The mean nearest-neighbour distance, effective electron mass and density shown here for 11 crystals that contain sulfur come from PBE+D4 calculations run in VASP 6.6.1. Unlike the other columns, the mean atomic mass is simply worked out from each formula.

```
crystal        structure  mean nearest-neighbour distance (Å)  mean atomic mass (u)  electron mass (mₑ)  density (g/cm³)
AlGaIn2S6          P-6m2                                2.431                 51.87               0.097              4.2
In2SeS             P-6m2                                2.597                 85.17               0.098              5.1
Ga3InSe2S2          P3m1                                2.452                 68.26               0.133              4.7
Ga2SeS             P-6m2                                2.401                 62.62               0.159              4.6
Ga3InS4             P3m1                                2.388                 56.53               0.182              4.2
Rb2S        antifluorite                                3.365                 67.67               0.343              2.9
BeS          zinc blende                                2.091                 20.54               0.365              2.4
CaS            rock salt                                2.831                 36.07               0.417              2.6
Na6S2ClO8F         Fm-3m                                1.861                 21.36               0.544              2.5
HgS               P3_221                                2.410                116.33               0.694              8.1
Hg3SeS2               C2                                2.438                124.14               0.724              8.4
```

In this table, the mean nearest-neighbour distance and the effective electron mass don't seem to be related in any clear way. Although the mean nearest-neighbour distance of Ga3InSe2S2 (2.452 Å) is close to that of Hg3SeS2 (2.438 Å), the effective electron mass is quite different: 0.133 mₑ for Ga3InSe2S2 and 0.724 mₑ for Hg3SeS2. Hg3SeS2 comes out on top for effective electron mass with 0.724 mₑ, while AlGaIn2S6 sits at the bottom with 0.097 mₑ. For the 4 crystals that contain indium, the mean effective electron mass comes to 0.128 mₑ. The remaining crystals average 0.464 mₑ.